Calculated elastic constant C13, mean nearest-neighbour distance, Young's modulus and heat capacity at 300 K of crystals of three elements

The following table gives calculated values for 11 crystals of three elements: the elastic constant C13, mean nearest-neighbour distance, Young's modulus and heat capacity at 300 K, obtained with PBEsol in VASP.

| crystal | C13 (GPa) | mean nearest-neighbour distance (Å) | Young's modulus (GPa) | isobaric heat capacity at 300 K (J/(K·mol of atoms)) |
|---|---|---|---|---|
| Al2SbP (P3m1) | 34 | 2.45 | 87.0 | 21.96 |
| LaAlSi (I4_1md) | 54 | 2.70 | 143.6 | 22.71 |
| AlIn4As5 (I-4m2) | 46 | 2.59 | 72.8 | 23.52 |
| NaSbTe2 (R-3m) | 20 | 3.10 | 44.4 | 25.16 |
| K2IBr (P4/mmm) | 4 | 3.41 | 17.7 | 26.31 |
| CdHgS2 (P3m1) | 44 | 2.53 | 45.3 | 23.34 |
| Ga2SbP (I-42d) | 48 | 2.44 | 101.8 | 22.97 |
| AlIn4Sb5 (I-4m2) | 34 | 2.78 | 55.5 | 23.96 |
| LaAgSb2 (P4/nmm) | 53 | 3.00 | 91.6 | 25.10 |
| CaNi2Si2 (I4/mmm) | 88 | 2.44 | 149.6 | 22.99 |
| AlIn2As3 (I-4m2) | 47 | 2.55 | 77.2 | 23.33 |

The heat capacity at 300 K ranges from 21.96 J/(K·mol of atoms) for Al2SbP to 26.31 J/(K·mol of atoms) for K2IBr. On the whole, the mean nearest-neighbour distance and the heat capacity at 300 K rise together: where the mean nearest-neighbour distance is larger, the heat capacity at 300 K is mostly higher too. An exception can be seen in LaAlSi and CdHgS2. With a mean nearest-neighbour distance of 2.70 Å against 2.53 Å, LaAlSi has the larger mean nearest-neighbour distance, and still its heat capacity at 300 K is lower: 22.71 J/(K·mol of atoms) against 23.34 J/(K·mol of atoms) for CdHgS2. Averaged over the 5 crystals that contain aluminium, the heat capacity at 300 K comes to 23.10 J/(K·mol of atoms), compared with 24.31 J/(K·mol of atoms) for the rest.